Lattice parameter a, density and density of states near the Fermi level of crystals of space group I4/mmm that contain silicon

AM05 calculations in VASP supplied the lattice parameter a, density and density of states near the Fermi level of the 10 crystals of space group I4/mmm that contain silicon in the following table. Only the mean atomic mass is not a computed value. It is given by the formula of each crystal.

```json
[
  {"crystal": "TiNbSi4", "a (Å)": 5.06, "mean atomic mass (u)": 42.19, "density (g/cm³)": 4.35, "DOS within 0.2 eV of the Fermi level (states/eV per atom)": 0.64},
  {"crystal": "ZrNi2Si2", "a (Å)": 3.72, "mean atomic mass (u)": 52.96, "density (g/cm³)": 6.58, "DOS within 0.2 eV of the Fermi level (states/eV per atom)": 0.58},
  {"crystal": "YNbSi4", "a (Å)": 5.11, "mean atomic mass (u)": 49.03, "density (g/cm³)": 4.48, "DOS within 0.2 eV of the Fermi level (states/eV per atom)": 0.57},
  {"crystal": "ScNbSi4", "a (Å)": 5.07, "mean atomic mass (u)": 41.70, "density (g/cm³)": 4.07, "DOS within 0.2 eV of the Fermi level (states/eV per atom)": 0.54},
  {"crystal": "CaPd2Si2", "a (Å)": 4.16, "mean atomic mass (u)": 61.82, "density (g/cm³)": 6.04, "DOS within 0.2 eV of the Fermi level (states/eV per atom)": 0.53},
  {"crystal": "HfNi2Si2", "a (Å)": 3.70, "mean atomic mass (u)": 70.41, "density (g/cm³)": 8.88, "DOS within 0.2 eV of the Fermi level (states/eV per atom)": 0.52},
  {"crystal": "SiGe2", "a (Å)": 3.19, "mean atomic mass (u)": 57.78, "density (g/cm³)": 5.58, "DOS within 0.2 eV of the Fermi level (states/eV per atom)": 0.43},
  {"crystal": "CaCu2Si2", "a (Å)": 4.01, "mean atomic mass (u)": 44.67, "density (g/cm³)": 4.71, "DOS within 0.2 eV of the Fermi level (states/eV per atom)": 0.30},
  {"crystal": "CoPt2Si6", "a (Å)": 3.87, "mean atomic mass (u)": 68.62, "density (g/cm³)": 7.83, "DOS within 0.2 eV of the Fermi level (states/eV per atom)": 0.16},
  {"crystal": "WSi2", "a (Å)": 3.19, "mean atomic mass (u)": 80.00, "density (g/cm³)": 10.01, "DOS within 0.2 eV of the Fermi level (states/eV per atom)": 0.08}
]
```

The highest density belongs to WSi2 (10.01 g/cm³) and the lowest to ScNbSi4 (4.07 g/cm³). On the whole, the density is higher where the mean atomic mass is higher. YNbSi4 and CaCu2Si2 do not fit the pattern. With 49.03 u, YNbSi4 has a higher mean atomic mass than CaCu2Si2 with 44.67 u, yet the density of YNbSi4 (4.48 g/cm³) is lower than that of CaCu2Si2 (4.71 g/cm³). Density is mean atomic mass over volume per atom, so the larger volume per atom of YNbSi4 (18.172 Å³ against 15.759 Å³ for CaCu2Si2) accounts for its lower density, even though its atoms are heavier.